## On the mean nearest-neighbour distance and band gap of films that contain phosphorus

For 10 films that contain phosphorus, the mean nearest-neighbour distance and band gap were calculated in GPAW 26.7.0 with LDA, and the table collects the results.

\begin{tabular}{lrrrr}
\hline
crystal & crystal structure & film & mean nearest-neighbour distance (Å) & band gap (eV) \\
\hline
BP(11-20) & wurtzite & 7.9 Å & 1.89 & 0.970 \\
GaP(110) & zinc blende & 5.8 Å & 2.34 & 0.284 \\
InP(10-10) & wurtzite & 10.7 Å & 2.48 & 0.991 \\
Al3As2P(100) & I-4m2 & 3.9 Å & 2.33 & 1.930 \\
Zn2Ge2As3P(110) & – & 8 Å, P at the surface & 2.34 & 0.379 \\
CuPN2(110) & I-42d & 6.2 Å & 1.69 & 1.559 \\
Ba2PCl(11-20) & R-3m & 4.6 Å & 2.94 & 1.222 \\
AlInAsP(11-20) & R3m & 8.1 Å & 2.41 & 1.220 \\
Al2GaP3(010) & Imm2 & 5.8 Å & 2.33 & 0.474 \\
NbP(110) & I4\_1md & 8.2 Å & 2.44 & 0.000 \\
\hline
\end{tabular}

No clear relation between band gap and mean nearest-neighbour distance showed up in this table. The smallest mean nearest-neighbour distance in the table belonged to CuPN2(110) (1.69 Å), the largest to Ba2PCl(11-20) (2.94 Å).